Summary of computed volume per atom and density of states near the Fermi level for crystals of space group Pm-3m

Calculations with MS2, carried out in VASP 6.6.1, gave the volume per atom and density of states near the Fermi level of 17 crystals of space group Pm-3m shown in the table. The values of mean atomic mass were taken from the formulas and were not part of the computed results.

```
crystal  mean atomic mass (u)  volume per atom (Å³)  DOS within 0.2 eV of the Fermi level (states/eV per atom)
Y3AlO                    61.9                20.901                                                       0.58
Ca3GeN                   41.4                21.823                                                       0.73
Hf4BC3                   95.1                12.595                                                       0.26
Ta3MoC4                  85.9                10.837                                                       0.39
NbO                      54.5                12.713                                                       0.37
Ta3WC4                   96.8                10.818                                                       0.34
Y3InO                    79.5                21.503                                                       0.59
NbC                      52.5                14.049                                                       0.98
Ta3VC4                   80.2                10.585                                                       0.43
Ti4C3N                   30.2                 9.939                                                       0.20
YRh3B                    81.7                14.484                                                       0.67
LaB6                     29.1                10.096                                                       0.13
La3AlB                   90.9                29.269                                                       0.99
Zr4C3N                   51.9                12.701                                                       0.19
Y3GaO                    70.5                20.381                                                       0.55
NbSe                     85.9                21.181                                                       0.56
TiTa3C4                  79.8                10.796                                                       0.29
```

Crystals with a higher density of states near the Fermi level generally had a larger volume per atom, although the trend was not strict. For Ta3VC4 and Zr4C3N, the relation was reversed: Ta3VC4 had the higher density of states near the Fermi level (0.43 states/eV per atom, compared with 0.19 states/eV per atom), yet its volume per atom (10.585 Å³) was smaller than that of Zr4C3N (12.701 Å³). Replacing one element by the next one down its group did not shift the volume per atom in a consistent direction: Y3AlO 20.901 Å³, Y3GaO 20.381 Å³, Y3InO 21.503 Å³.